Here are the density and volume per atom I calculated for 8 crystals that contain tantalum, using MACE-MPA-0 as implemented in MACE 0.3.16. I included the mean atomic mass, though it comes from the formula alone and not from the calculations.

\begin{tabular}{lrrrr}
\hline
crystal & structure & mean atomic mass (u) & density (g/cm³) & volume per atom (Å³) \\
\hline
Ta3NbGa4O16 & I-42m & 48.8 & 6.439 & 12.58 \\
TaWCN & Cm & 97.7 & 15.277 & 10.62 \\
Ta3Nb4VC5N3 & Cm & 66.7 & 9.886 & 11.21 \\
Ta4C3N & Fmm2 & 96.7 & 14.023 & 11.45 \\
TaAlO4 & I4\_1md & 45.3 & 7.083 & 10.63 \\
Lu3TaO7 & Cmcm & 74.4 & 9.743 & 12.67 \\
ScHfTaO6 & P4\_2nm & 55.6 & 7.459 & 12.38 \\
TaNbC2 & P-6 & 74.5 & 9.884 & 12.51 \\
\hline
\end{tabular}

- No crystal in the table has a density above that of TaWCN, which is 15.277 g/cm³, or below that of Ta3NbGa4O16, which is 6.439 g/cm³.
- The density and the mean atomic mass broadly go together here, so that a higher density usually comes with a higher mean atomic mass.
- Not every pair fits, though. Ta3Nb4VC5N3 has a density of 9.886 g/cm³ and Lu3TaO7 one of 9.743 g/cm³, so Ta3Nb4VC5N3 is the one with the higher density, and still its mean atomic mass of 66.7 u is lower than the 74.4 u of Lu3TaO7.
- The 3 crystals that contain nitrogen have a mean density of 13.062 g/cm³, while the others average 8.122 g/cm³.